# Calculated lattice thermal conductivity at 300 K and maximum zone-centre phonon frequency without LO shift of crystals that contain arsenic

Using PBEsol as implemented in the unnamed code, the lattice thermal conductivity at 300 K and maximum zone-centre phonon frequency without LO shift of 13 crystals that contain arsenic were calculated. The results are shown below. The mean atomic mass follows from the formula, so it is not a calculated result.

```
crystal	structure	lattice thermal conductivity at 300 K (W/(m K))	mean atomic mass (u)	max. phonon at Γ, no LO shift (cm⁻¹)
In7Sb6As	R3m	8	114.94	202.68
In5Sb3As2	Imm2	9	108.92	210.51
GaInSbAs	Pmc2_1	10	95.31	226.22
Ga3SbAs2	I-4m2	19	80.13	248.56
Ga5Sb3As2	Imm2	17	86.37	250.12
Ga4In3As7	R3m	13	81.99	262.51
Ga3As2P	I-4m2	31	65.00	347.82
GaAlAs2	Pmn2_1	30	61.64	353.08
Ga3AlAs4	P-43m	30	66.98	354.38
GaInAsP	Pmc2_1	22	72.61	355.82
Ga7Sb2As2P3	R3m	15	69.60	360.66
Ga3AlAs4	R3m	29	66.98	366.36
GaB2As3	P3m1	56	52.68	657.79
```

The maximum zone-centre phonon frequency without LO shift ranges from 202.68 cm⁻¹ for In7Sb6As to 657.79 cm⁻¹ for GaB2As3. The mean atomic mass and the maximum zone-centre phonon frequency without LO shift tend to move in opposite directions: a higher mean atomic mass usually comes with a lower maximum zone-centre phonon frequency without LO shift. For GaInAsP (mean atomic mass 72.61 u, maximum zone-centre phonon frequency without LO shift 355.82 cm⁻¹) and Ga3As2P (mean atomic mass 65.00 u, maximum zone-centre phonon frequency without LO shift 347.82 cm⁻¹), the tendency fails: the higher mean atomic mass belongs to GaInAsP, yet its maximum zone-centre phonon frequency without LO shift is higher. Among the 6 crystals that contain antimony, the maximum zone-centre phonon frequency without LO shift averages 249.79 cm⁻¹, while the others average 385.39 cm⁻¹.